**Young's modulus and elastic constant C11 of crystals that contain manganese**

The Young's modulus and elastic constant C11 listed here for 13 crystals that contain manganese are calculated values (PBE, Quantum ESPRESSO 7.5).

| crystal | structure | Young's modulus (GPa) | C11 (GPa) |
|---|---|---|---|
| MnIr | P4/mmm | 452 | 581 |
| V2MnCoP2 | R3m | 263 | 352 |
| V2MnCoAs2 | R3m | 214 | 290 |
| MnAl | P4/mmm | 206 | 282 |
| Mn3PdN | Pm-3m | 184 | 241 |
| TiMnCo2 | Heusler | 205 | 240 |
| MnFePd6 | Fm-3m | 172 | 214 |
| MnPd | P4/mmm | 137 | 192 |
| MnPtSb | half-Heusler | 80 | 137 |
| NaMnF3 | cubic perovskite | 58 | 113 |
| MnS | rock salt | 97 | 111 |
| KMnF3 | cubic perovskite | 70 | 107 |
| MnTlF3 | cubic perovskite | 63 | 99 |

In this table, a higher Young's modulus usually comes with a higher elastic constant C11. An exception: KMnF3 has a higher Young's modulus than NaMnF3 (70 GPa against 58 GPa), yet its elastic constant C11 is lower (107 GPa against 113 GPa). Crystals that contain fluorine (3 in the table) average 106 GPa in elastic constant C11, while the others average 264 GPa.